## Table of shear modulus and Debye temperature for crystals of space group P-4m2

This entry collects shear modulus and Debye temperature for 8 crystals of space group P-4m2. None of the values is measured: I calculated all of them in the unnamed plane-wave code with PBEsol.

```
crystal	shear modulus (GPa)	elastic Debye temperature (K)
Ge3Sn	36.00	288.0
Nb5VNi2	84.77	421.8
ScAlN2	58.24	602.0
Al3CuP2Se2	35.73	379.5
Hg2TeS	11.99	134.4
RhIrMo6	112.84	414.3
Ba2CdSe2F2	24.81	239.2
Al2AsP	42.55	442.9
```

On the whole, the Debye temperature is higher where the shear modulus is higher. The Debye temperature of RhIrMo6 is lower than that of ScAlN2 (414.3 K against 602.0 K), even though RhIrMo6 has the higher shear modulus (112.84 GPa against 58.24 GPa). Of the crystals listed, RhIrMo6 has the highest shear modulus, 112.84 GPa, and Hg2TeS the lowest, 11.99 GPa.